Here are the calculated Fermi velocity and density of states near the Fermi level of 10 crystals that contain aluminium. Method: WC, run in FLEUR. The relaxed structures come from PBE.

| crystal | mean Fermi velocity (×10⁵ m/s) | DOS within 0.2 eV of the Fermi level (states/eV per atom) |
|---|---|---|
| Al2Mo (I4/mmm) | 3.1 | 0.92 |
| AlFe2Mo (Heusler) | 1.8 | 0.91 |
| AlRu (CsCl type) | 5.5 | 0.81 |
| AlPd3 (Cu3Au type) | 3.4 | 0.81 |
| AlWN2 (P3m1) | 2.4 | 0.68 |
| Al3Ni (I4/mmm) | 6.8 | 0.50 |
| AlNiCu2 (P2/m) | 5.3 | 0.45 |
| ZnAl2 (P-3m1) | 12.8 | 0.35 |
| AlRh (CsCl type) | 5.4 | 0.29 |
| AlCu2Rh (P4/mmm) | 6.3 | 0.25 |

Crystals with a higher density of states near the Fermi level mostly have a lower Fermi velocity. Al3Ni and AlRh break the trend. With 0.50 states/eV per atom, the density of states near the Fermi level of Al3Ni is higher than the 0.29 states/eV per atom of AlRh. The Fermi velocity of Al3Ni is higher, though: 6.8 ×10⁵ m/s against 5.4 ×10⁵ m/s.